For 8 crystals of space group I-4m2, we calculated the Young's modulus and bulk modulus with LDA, using SIESTA 5.4.2, and collect the results in the following table.

| crystal | Young's modulus (GPa) | bulk modulus (GPa) |
|---|---|---|
| AlGa2As3 | 108.4 | 73.2 |
| Al2CuAsS2 | 96.2 | 87.8 |
| Al2CuAsSe2 | 83.5 | 78.3 |
| Al3As2P | 110.0 | 79.1 |
| Al2CuAsTe2 | 78.5 | 67.9 |
| Al2InAs3 | 94.1 | 70.8 |
| Ge2Pb3C | 50.0 | 54.5 |
| Cd3Te2Se | 39.5 | 51.8 |

Looking down the table, one sees that the bulk modulus mostly follows the Young's modulus: crystals with a higher Young's modulus usually have a higher bulk modulus. A comparison of AlGa2As3 with Al2CuAsS2 runs against this tendency: AlGa2As3 has a higher Young's modulus (108.4 GPa against 96.2 GPa), and yet its bulk modulus, 73.2 GPa, is lower than the 87.8 GPa of Al2CuAsS2. At the two ends of the range in Young's modulus are Al3As2P, with 110.0 GPa, and Cd3Te2Se, with 39.5 GPa. The series Al2CuAsS2 96.2 GPa, Al2CuAsSe2 83.5 GPa, Al2CuAsTe2 78.5 GPa differs in a single element, taken from successive rows of one group, and the Young's modulus drops steadily along it.